Results for crystals that contain oxygen: density, band gap and volume per atom

This table gives calculated values of the density, band gap and volume per atom for 9 crystals that contain oxygen. The calculations used r2SCAN and were carried out in VASP 6.6.1.

\begin{tabular}{lrrrr}
\hline
crystal & structure & density (g/cm³) & band gap (eV) & volume per atom (Å³) \\
\hline
YNbMn2O6 & Cc & 4.775 & 1.44 & 13.481 \\
TiRuO4 & P-42\_1m & 5.625 & 0.00 & 10.476 \\
Zn3CdO4 & Cm & 5.978 & 0.75 & 12.936 \\
NaCo2CuO4 & C2/m & 6.140 & 0.88 & 9.074 \\
KTl2AsO4 & I-42m & 6.220 & 0.93 & 19.581 \\
Ga2CdO4 & spinel & 6.505 & 2.30 & 11.518 \\
GaIn3O6 & R3 & 7.083 & 2.01 & 11.961 \\
ZrHf2SnO8 & I-42m & 8.578 & 4.40 & 11.210 \\
LuAl2BiO6 & P4/mmm & 8.695 & 3.41 & 10.196 \\
\hline
\end{tabular}

The band gap and the density vary largely in the same direction: a larger band gap usually coincides with a higher density. A counterexample is provided by YNbMn2O6 and Zn3CdO4. With a band gap of 1.44 eV, YNbMn2O6 exceeds the 0.75 eV of Zn3CdO4 in this respect, yet its density is lower: 4.775 g/cm³, as opposed to 5.978 g/cm³ for Zn3CdO4. The largest band gap in the table belongs to ZrHf2SnO8, with 4.40 eV. The smallest band gap is that of TiRuO4, with 0.00 eV.

These calculations make no statement about whether the crystals can all be obtained, and certain of them are known only as computed structures.